Listing of density and volume per atom for crystals of three elements

We calculate density and volume per atom for 13 crystals of three elements with AM05, using VASP, and list them below. Mean atomic masses come from the chemical formulas, not from the calculations.

| crystal | structure | density (g/cm³) | mean atomic mass (u) | volume per atom (Å³) |
|---|---|---|---|---|
| InAu2Sn | P-6m2 | 11.86 | 156.9 | 22.0 |
| AlCuAu2 | I-4m2 | 13.54 | 121.1 | 14.9 |
| AlGa4Sb5 | I-4m2 | 5.25 | 91.5 | 28.9 |
| GaCuSn | I4mm | 7.81 | 84.0 | 17.9 |
| In5As2P3 | R3m | 5.09 | 81.7 | 26.6 |
| TaNb2N3 | P-62m | 10.55 | 68.1 | 10.7 |
| LaNi2P2 | I4/mmm | 7.14 | 63.6 | 14.8 |
| CaNi2P2 | I4/mmm | 5.29 | 43.9 | 13.8 |
| MgNi3C | Pm-3m | 6.58 | 42.5 | 10.7 |
| GeAsO3 | Fm-3m | 5.63 | 39.1 | 11.5 |
| GaAlN2 | I-42d | 4.75 | 31.2 | 10.9 |
| Ti2CN | R-3m | 5.27 | 30.4 | 9.6 |
| Sc3AlN4 | Pmmm | 4.29 | 27.2 | 10.5 |

At the top in volume per atom stands AlGa4Sb5 with 28.9 Å³, at the bottom Ti2CN with 9.6 Å³. Crystals with a larger volume per atom tend to have a higher mean atomic mass as well. Compare In5As2P3 with AlCuAu2: the volume per atom of In5As2P3 is larger at 26.6 Å³ (against 14.9 Å³), but its mean atomic mass of 81.7 u is lower than the 121.1 u of AlCuAu2. Of the crystals listed, 4 contain nitrogen. Their mean volume per atom is 10.4 Å³, that of the others 17.9 Å³.